**Films with (110) faces that contain molybdenum: density of states near the Fermi level and work function**

This table holds density of states near the Fermi level and work function for 17 films with (110) faces that contain molybdenum, all calculated in VASP 6.6.1 at the PBE level.

| crystal | crystal structure | film | DOS within 0.2 eV of the Fermi level (states/eV per atom) | work function (eV) |
|---|---|---|---|---|
| WMoSi4(110) | C2/m | 11.9 Å | 0.448 | 4.996 |
| CoMo2S4(110) | C2/m | 9.2 Å | 0.625 | 4.864 |
| AlCu2Mo(110) | P4/mmm | 5.9 Å | 0.689 | 4.479 |
| MoSiGe(110) | I4mm | 7.0 Å | 0.737 | 4.214 |
| Mo(110) | bcc | 20.1 Å | 0.780 | 4.537 |
| W4Mo(110) | C2/m | 8.5 Å | 0.783 | 4.404 |
| WMo3(110) | P4/mmm | 6.7 Å | 0.880 | 4.716 |
| W2Mo5(110) | C2/m | 8.7 Å | 0.886 | 4.370 |
| Nb2Ni5Mo3Si5(110) | – | 10 Å, Nb at the surface | 0.918 | 4.401 |
| IrMo(110) | Pmma | 4.7 Å | 0.964 | 4.443 |
| Ta2CoMo(110) | Heusler | 6.7 Å | 1.004 | 4.600 |
| VNi4Mo(110) | C2/m | 9.8 Å | 1.009 | 4.485 |
| NiMo(110) | P4/nmm | 11.1 Å | 1.295 | 4.832 |
| CoNiMo2(110) | Pmmm | 4.3 Å | 1.315 | 4.798 |
| TiCoAuMo(110) | P4mm | 4.5 Å | 1.317 | 4.413 |
| Ni4Mo(110) | I4/m | 4.1 Å | 1.421 | 4.617 |
| RuMo(110) | CsCl type | 6.6 Å | 1.564 | 4.629 |

At the top of the work function range is WMoSi4(110) with 4.996 eV. At the bottom is MoSiGe(110) with 4.214 eV. In this set, density of states near the Fermi level does not follow work function in any clear way. W4Mo(110) and TiCoAuMo(110) have nearly the same work function (4.404 eV, 4.413 eV) but clearly different density of states near the Fermi level (0.783 states/eV per atom, 1.317 states/eV per atom).